### Crystals of four elements: elastic constant C44 and Debye temperature

Listed here are 9 crystals of four elements together with their elastic constant C44 and Debye temperature, each obtained from a PBEsol calculation in VASP.

```
crystal     structure  C44 (GPa)  elastic Debye temperature (K)
Ba2NiWO6        Fm-3m         86                          435.7
ScGaCu2O4       P-3m1         23                          448.9
ZnBe3Se2S2        R3m         42                          453.8
Li6PIO5         F-43m         39                          501.9
Hf2TiTaN4       I-4m2        122                          559.2
Hf2NbCN2         P3m1        222                          579.4
TaNb2CN2        P-6m2        179                          659.2
BeFeNiSi        F-43m        161                          661.9
Ga2InB2N5       I-4m2        145                          722.3
```

Where the Debye temperature is higher, the elastic constant C44 is mostly higher as well. For Ga2InB2N5 (Debye temperature 722.3 K, elastic constant C44 145 GPa) and Hf2NbCN2 (Debye temperature 579.4 K, elastic constant C44 222 GPa), the tendency fails: the higher Debye temperature belongs to Ga2InB2N5, yet its elastic constant C44 is lower. For the 4 crystals in the table that contain nitrogen, the mean elastic constant C44 comes to 167 GPa. The remaining crystals have a mean of 70 GPa.